## Table of effective electron mass, effective hole mass and minimum direct gap for crystals of three elements

We calculate the effective electron mass, effective hole mass and minimum direct gap of 11 crystals of three elements with WC, using SIESTA 5.4.2, and collect the results in the table below. All structures come from a prior relaxation with PBE.

```
crystal    structure  electron mass (mₑ)  hole mass (mₑ)  minimum direct gap (eV)
Al3GaO6           Cm                0.34             4.0                    3.707
TaBiO4        I4_1/a                1.15             1.4                    3.493
Mg6ZnO7         R-3m                0.39             1.7                    3.347
BaTiO3        C222_1                0.80             1.8                    2.116
MgZn3Se4        P3m1                0.11             0.3                    1.436
Si3Ge3N8        R-3m                0.32             0.6                    1.429
Cd4PbSe5        Imm2                0.68             1.8                    1.357
Si2SnC3           Cm                0.30             0.4                    1.241
GaBP2           P3m1                0.31             0.3                    1.015
Al2Ga3As5      I-4m2                0.05             0.1                    0.723
Zn5Te3Se2        R3m                0.08             0.2                    0.569
```

In most cases, a larger minimum direct gap goes together with a larger effective hole mass. Compare TaBiO4 with Cd4PbSe5: TaBiO4 has the larger minimum direct gap, 3.493 eV against 1.357 eV, while its effective hole mass of 1.4 mₑ is smaller than the 1.8 mₑ of Cd4PbSe5. On average, the minimum direct gap comes to 3.166 eV for the 4 crystals that contain oxygen and to 1.110 eV for the rest. Of all crystals in the table, Al3GaO6 has the largest minimum direct gap (3.707 eV) and Zn5Te3Se2 the smallest (0.569 eV).